**Energy above the bulk and effective electron mass of single layers: calculated values**

The table lists the energy above the bulk and effective electron mass of 8 single layers. I calculated all values with optB88-vdW in CP2K.

| crystal | energy above the bulk (J/m²) | electron mass (mₑ) |
|---|---|---|
| ZrNCl | 0.319 | 0.57 |
| Al2SeS | 0.336 | 0.55 |
| Hf2SnS6 | 0.373 | 0.54 |
| CdI2 | 0.245 | 0.54 |
| Ti2CO2 | 0.539 | 0.48 |
| WMoSe4 | 0.405 | 0.47 |
| Sb2S3 | 0.413 | 0.16 |
| GeSb2Te2S2 | 0.700 | 0.15 |

- The highest energy above the bulk in the table belongs to GeSb2Te2S2 (0.700 J/m²), the lowest to CdI2 (0.245 J/m²).
- Crystals with a larger effective electron mass mostly have a lower energy above the bulk.
- Al2SeS does not follow this: its effective electron mass is larger than that of CdI2 (0.55 mₑ against 0.54 mₑ), yet its energy above the bulk is higher (0.336 J/m² against 0.245 J/m²).